Computed maximum shift of a host atom and outward shift of the neighbours, tellurium vacancies

This page collects maximum shift of a host atom and outward shift of the neighbours for 11 tellurium vacancies. All values come from rVV10 calculations in the unnamed plane-wave code.

```json
[
  {"crystal": "W3MoTe4Se4", "crystal structure": "Pm", "defect": "Te vacancy (site 1 of 4), cell of 23 atoms", "max. shift of a host atom (Å)": 0.14, "mean outward shift of neighbours (Å)": -0.068},
  {"crystal": "GeBi2Te4", "crystal structure": "R3m", "defect": "Te vacancy (next to 3 Bi), cell of 27 atoms", "max. shift of a host atom (Å)": 0.18, "mean outward shift of neighbours (Å)": -0.130},
  {"crystal": "TaWTeSe3", "crystal structure": "P3m1", "defect": "Te vacancy, cell of 23 atoms", "max. shift of a host atom (Å)": 0.19, "mean outward shift of neighbours (Å)": -0.156},
  {"crystal": "GeBi3SbTe7", "crystal structure": "P3m1", "defect": "Te vacancy (site 7 of 7), cell of 35 atoms", "max. shift of a host atom (Å)": 0.22, "mean outward shift of neighbours (Å)": -0.213},
  {"crystal": "GaAuSb2Te5", "crystal structure": "P3m1", "defect": "Te vacancy (site 4 of 5), cell of 35 atoms", "max. shift of a host atom (Å)": 0.29, "mean outward shift of neighbours (Å)": -0.067},
  {"crystal": "Ge4SnTe4Se", "crystal structure": "R3m", "defect": "Te vacancy (site 2 of 4), cell of 29 atoms", "max. shift of a host atom (Å)": 0.31, "mean outward shift of neighbours (Å)": -0.307},
  {"crystal": "Sn2TeSeS2", "crystal structure": "P1", "defect": "Te vacancy (site 1 of 2), cell of 23 atoms", "max. shift of a host atom (Å)": 0.48, "mean outward shift of neighbours (Å)": 0.004},
  {"crystal": "Pb2Bi2Te5", "crystal structure": "P-3m1", "defect": "Te vacancy (next to 6 Bi), cell of 35 atoms", "max. shift of a host atom (Å)": 0.56, "mean outward shift of neighbours (Å)": -0.172},
  {"crystal": "Sc2Ge2Te5", "crystal structure": "P-3m1", "defect": "Te vacancy (next to 3 Ge and 3 Sc), cell of 35 atoms", "max. shift of a host atom (Å)": 0.61, "mean outward shift of neighbours (Å)": -0.191},
  {"crystal": "HfTiGe2Te8", "crystal structure": "Cm", "defect": "Te vacancy (site 1 of 8), cell of 35 atoms", "max. shift of a host atom (Å)": 1.66, "mean outward shift of neighbours (Å)": -0.488},
  {"crystal": "WMo3Te8", "crystal structure": "P-6m2", "defect": "Te vacancy (site 1 of 4), cell of 35 atoms", "max. shift of a host atom (Å)": 1.77, "mean outward shift of neighbours (Å)": 0.482}
]
```

The outward shift of the neighbours does not follow the maximum shift of a host atom in any clear way here. The table places the Te vacancy in WMo3Te8 at one end of the maximum shift of a host atom range, with 1.77 Å, and the Te vacancy in W3MoTe4Se4 at the other, with 0.14 Å.